### Calculated formation energies of crystals that contain silicon

For 16 crystals that contain silicon, the table reports formation energies as obtained from calculations with PBEsol. These calculations were carried out in VASP. Unlike the other columns, the mean atomic mass comes from the formula alone.

```
crystal       structure  mean atomic mass (u)  formation energy (eV/atom)
SiSn4Pb3             Cm                   141                      0.2169
Ta5SiB2          I4/mcm                   119                     −0.7130
SiPbAs2            P3m1                    96                      0.2616
Ta2Si3Ge           Amm2                    86                     −0.4325
Pd2SiGe            Pmma                    78                     −0.5040
SiGe4Sn            Imm2                    73                      0.0607
Li2HgSiSe4         Ama2                    70                     −0.7058
Si2Sn              Imma                    58                      0.2504
HfTiSi4            Amm2                    56                     −0.6609
SiSn2O4          spinel                    47                     −1.6970
Si3Ge2               Cm                    46                      0.0086
Ni3Si5As           P3m1                    43                     −0.3704
Co2Ni2RuSi10        R3m                    41                     −0.5053
Ti8Si7Ge           Fmmm                    41                     −0.6061
NiSi2            I4/mcm                    38                     −0.3419
VSi3C4             P3m1                    23                     −0.1338
```

SiPbAs2 shows the highest formation energy in the table, with 0.2616 eV/atom. SiSn2O4 lies at the other end, with −1.6970 eV/atom. The formation energy varies without a clear dependence on the mean atomic mass.